### Sheets that contain oxygen, calculated electron affinity, minimum direct gap and ionisation energy

The table lists the electron affinity, minimum direct gap and ionisation energy of 6 sheets that contain oxygen, calculated with LAK in VASP 6.6.1. The crystal structures were relaxed beforehand with rev-vdW-DF2.

```
crystal	form	electron affinity (eV)	minimum direct gap (eV)	ionisation energy (eV)
ScHO2	2 layers	0.822	4.78	5.6
PbHClO	single layer	2.156	4.07	6.2
PbO	4 layers	2.356	2.37	4.2
PbC2O4	single layer	2.633	3.51	6.1
PdSeO3	2 layers	3.991	1.70	5.5
ZnPtO2	single layer	4.669	1.67	5.9
```

The electron affinity tends to be smaller where the minimum direct gap is larger. PbC2O4 and PbO go against this. PbC2O4 has the larger minimum direct gap (3.51 eV against 2.37 eV), yet its electron affinity is larger: 2.633 eV against 2.356 eV.